# Calculated density of states near the Fermi level and volume per atom for crystals of space group Fm-3m

The data cover 9 crystals of space group Fm-3m. For each one the table gives the density of states near the Fermi level and volume per atom. We calculated them with MS-B86bl, using VASP 6.6.1.

```
crystal    DOS within 0.2 eV of the Fermi level (states/eV per atom)  volume per atom (Å³)
TiCu7                                                            0.7                12.233
Y6Al2N                                                           0.8                24.948
TiIr7                                                            0.6                14.020
TiPd7                                                            1.1                14.752
Ba2TiNbO6                                                        0.2                13.493
Y6Al2C                                                           0.7                25.741
Y6Al2O                                                           0.9                24.688
TiRh7                                                            0.8                13.794
AlFe3                                                            1.1                11.820
```

Y6Al2C has the largest volume per atom in the table, 25.741 Å³. AlFe3 has the smallest volume per atom, 11.820 Å³. Knowing the volume per atom of a crystal here does not help predict its density of states near the Fermi level. For the 3 crystals that contain yttrium, the volume per atom averages 25.126 Å³. For the remaining crystals it averages 13.352 Å³.